Computed maximum atomic spin moment and gap between filled and empty levels for a set of point defects in crystals that contain selenium

The table below lists the maximum atomic spin moment and gap between filled and empty levels of 7 point defects in crystals that contain selenium. All values were calculated with HSE03 in VASP 6.6.1. The calculations start from structures that were relaxed earlier with PBE.

```
crystal     crystal structure                                                               defect  max. spin moment of an atom (μB)  gap between filled and empty levels (eV)
RuSe2                    Pnnm                                                              6.25% I                              0.29                                      0.11
SnSe2                       –                                                      14.3% Bi, sheet                              0.09                                      0.22
ZnCdSe2                Pmc2_1                                         Cd vacancy, cell of 31 atoms                              0.23                                      0.00
Ga4In2SeS5                  –                                    Cd-doped, sheet, cell of 36 atoms                              0.18                                      0.76
Hf3Se2S4                    –                                    Br-doped, sheet, cell of 27 atoms                              0.12                                      0.00
LiPSe2                     Cc  As-doped, +2.4% biaxial strain in the (100) plane, cell of 32 atoms                              0.23                                      0.42
GeSe                        –                                    Sb-doped, sheet, cell of 32 atoms                              0.27                                      0.88
```

Of the crystals in the table, RuSe2 with 6.25% I has the largest maximum atomic spin moment, at 0.29 μB, and SnSe2 with 14.3% Bi has the smallest, at 0.09 μB. There is no clear connection here between the maximum atomic spin moment and the gap between filled and empty levels.